# Calculated band gap and ionisation energy for films that contain zirconium

Calculations with PBE in Quantum ESPRESSO 7.5 supplied the band gap and ionisation energy for the 13 films that contain zirconium listed here. The atomic positions and cell shapes come from a prior relaxation at the PBEsol level.

```
crystal,crystal structure,film,band gap (eV),ionisation energy (eV)
Zr2AuIrSn2(11-20),R3m,4.5 Å,0.2,4.10
ZrGeO4(100),Cmmm,13.1 Å,1.2,7.72
Zr3Si3Se4O8(001),–,"8 Å, Se at the surface",0.3,4.72
ZrSiO4(001),–,"8 Å, O at the surface",4.2,7.38
Zr2SO3(100),–,"10 Å, S at the surface",1.4,6.58
ZrS2(010),P2_1/c,12.7 Å,0.8,4.13
ZrO2(100),P4_2/nmc,7.2 Å,3.5,5.84
ZrHfO4(010),P2_1/m,3.4 Å,4.4,7.19
ZrSnS4(110),–,"8 Å, S at the surface",0.9,6.17
Zr3Si3S4O8(001),–,"8 Å, S at the surface",1.3,5.96
Zr3Sn3Te2S10(110),–,"8 Å, Te at the surface",0.3,5.58
ZrHfS4(010),P2_1/c,12.5 Å,1.0,6.44
SrZrO3(100),Pnma,11.6 Å,3.7,5.86
```

Among these crystals, ZrHfO4(010) has the largest band gap, at 4.4 eV, and Zr2AuIrSn2(11-20) the smallest, at 0.2 eV. Broadly speaking, band gap and ionisation energy increase together in this table. The tendency does not hold everywhere. For ZrO2(100), the band gap is 3.5 eV, above the 1.0 eV of ZrHfS4(010), but the ionisation energy of ZrO2(100), 5.84 eV, is lower than that of ZrHfS4(010), 6.44 eV. For the 8 members of the table that contain oxygen, the mean band gap comes to 2.5 eV. The other crystals reach a mean of 0.6 eV.